Calculated maximum zone-centre phonon frequency without LO shift and transverse speed of sound for a set of crystals of three elements

The maximum zone-centre phonon frequency without LO shift and transverse speed of sound shown below for 10 crystals of three elements were calculated with LDA, with every run done in SIESTA 5.4.2.

| crystal | max. phonon at Γ, no LO shift (cm⁻¹) | transverse speed of sound (km/s) |
|---|---|---|
| NaLiBr2 (P4/mmm) | 206.3 | 2.193 |
| ZrPtGe (half-Heusler) | 216.8 | 2.499 |
| NbFeSb (half-Heusler) | 273.8 | 3.241 |
| CsCd4P3 (R-3m) | 292.0 | 2.131 |
| Zn2PI (P3m1) | 364.6 | 1.865 |
| Al2NiCu (P4/mmm) | 380.5 | 3.581 |
| Ga2CS (P3m1) | 641.7 | 3.504 |
| MgBe3O4 (Pm) | 933.9 | 5.436 |
| B2PN (P3m1) | 999.7 | 7.905 |
| B2PN (Cm) | 1095.7 | 6.032 |

In this set, a higher maximum zone-centre phonon frequency without LO shift generally comes with a higher transverse speed of sound, although the relation is not strict. Zn2PI goes against the trend when set beside ZrPtGe. Its maximum zone-centre phonon frequency without LO shift is higher, 364.6 cm⁻¹ against 216.8 cm⁻¹, while its transverse speed of sound is lower, 1.865 km/s against 2.499 km/s. B2PN (P3m1) has the highest transverse speed of sound in the set, at 7.905 km/s, while the lowest transverse speed of sound belongs to Zn2PI, at 1.865 km/s.